This table holds calculated net spin moment per atom, density and mean nearest-neighbour distance for 10 crystals of space group Pmmm. The calculations were done in Quantum ESPRESSO 7.5 at the PBE level.

| crystal | net moment per atom (μB) | density (g/cm³) | mean nearest-neighbour distance (Å) |
|---|---|---|---|
| Mn6CuPt5 | 2.127 | 12.807 | 2.682 |
| Cr3SnO8 | 0.500 | 5.334 | 1.929 |
| MnFe2Ni7Pt2 | 1.217 | 11.055 | 2.540 |
| MnFeNi5Pt | 1.247 | 10.409 | 2.513 |
| MnFeCo5Pt | 1.802 | 10.430 | 2.491 |
| Cr3GeO8 | 0.500 | 5.087 | 1.907 |
| Cr3SiO8 | 0.500 | 4.657 | 1.864 |
| Ni3Cu | 0.410 | 8.964 | 2.479 |
| TiCoCu2 | 0.109 | 7.793 | 2.406 |
| FeCoNiPd | 1.402 | 9.394 | 2.568 |

- If one sorts the crystals by mean nearest-neighbour distance, the net spin moment per atom mostly increases along with it: a larger mean nearest-neighbour distance tends to come with a larger net spin moment per atom.
- The tendency does not hold for TiCoCu2 and Cr3SiO8. With 2.406 Å against 1.864 Å, TiCoCu2 has the larger mean nearest-neighbour distance, but with 0.109 μB against 0.500 μB, its net spin moment per atom is smaller.
- The 4 crystals that contain manganese have a mean net spin moment per atom of 1.598 μB. For the others, the mean is 0.570 μB.
- The net spin moment per atom ranges from 0.109 μB for TiCoCu2 to 2.127 μB for Mn6CuPt5.
- Although MnFeCo5Pt and Ni3Cu agree closely in mean nearest-neighbour distance (2.491 Å, 2.479 Å), they differ clearly in net spin moment per atom (1.802 μB, 0.410 μB).